### Computed band gaps across crystals of space group C2

Calculated band gaps are given for 15 crystals of space group C2, using PBE+D3(BJ) as implemented in GPAW. The structures used here come from relaxations with PBEsol. Mean atomic masses follow directly from the chemical formulae and were not computed.

| crystal | mean atomic mass (u) | band gap (eV) |
|---|---|---|
| Ge2CO6 | 28.14 | 3.77 |
| KCuH2O2 | 22.78 | 2.39 |
| NaLi2AgH8N4 | 13.05 | 2.29 |
| SiSe2 | 62.01 | 1.42 |
| AlGa2As2P | 57.87 | 1.35 |
| K2Ag2SiGeO6 | 40.89 | 1.31 |
| Al3In2As5 | 68.52 | 1.03 |
| Al6SbAs2P3 | 43.87 | 0.97 |
| Al2Ga2InSb5 | 91.70 | 0.59 |
| Si3Ge5Sn2 | 68.48 | 0.49 |
| Ga3In2As5 | 81.34 | 0.15 |
| AlIn4As3N2 | 73.90 | 0.00 |
| AlIn4Sb2As3 | 95.45 | 0.00 |
| Ga2In3Sb5 | 109.27 | 0.00 |
| Si2Ge5Sn2Pb | 86.39 | 0.00 |

A mean band gap of 2.49 eV is found for the 3 crystals that contain oxygen. The remaining crystals average 0.69 eV. In general, mean atomic mass falls as band gap rises in this set. An exception is Al2Ga2InSb5, whose band gap of 0.59 eV exceeds that of AlIn4As3N2 (0.00 eV), yet whose mean atomic mass (91.70 u) is higher than that of AlIn4As3N2 (73.90 u).